Band gap and density across crystals that contain gallium

For 9 crystals that contain gallium I calculated the band gap and density with r2SCAN, using VASP, and collected the results in the table below.

| crystal | structure | band gap (eV) | density (g/cm³) |
|---|---|---|---|
| Al3Ga2As4P | Imm2 | 1.7 | 4.10 |
| Sc3Al3Ga3In2BN12 | P3 | 2.1 | 4.83 |
| AlGa3SbP5 | R3m | 0.0 | 3.85 |
| LiGa2Pd | Heusler | 0.0 | 7.36 |
| GaCd2AgSe4 | I-42m | 0.9 | 5.55 |
| Ga4TeSeS2 | Cm | 0.8 | 4.70 |
| VGaC2 | P6_3mc | 0.5 | 4.97 |
| Al2Ga | CdI2 type | 0.0 | 4.22 |
| Na3Ga2In3N6 | P-6 | 0.0 | 5.22 |

Sorting by band gap doesn't put the density values in any recognisable order for this table.

A word of caution: this kind of calculation says nothing about whether each crystal can actually be made, and some are known only on paper.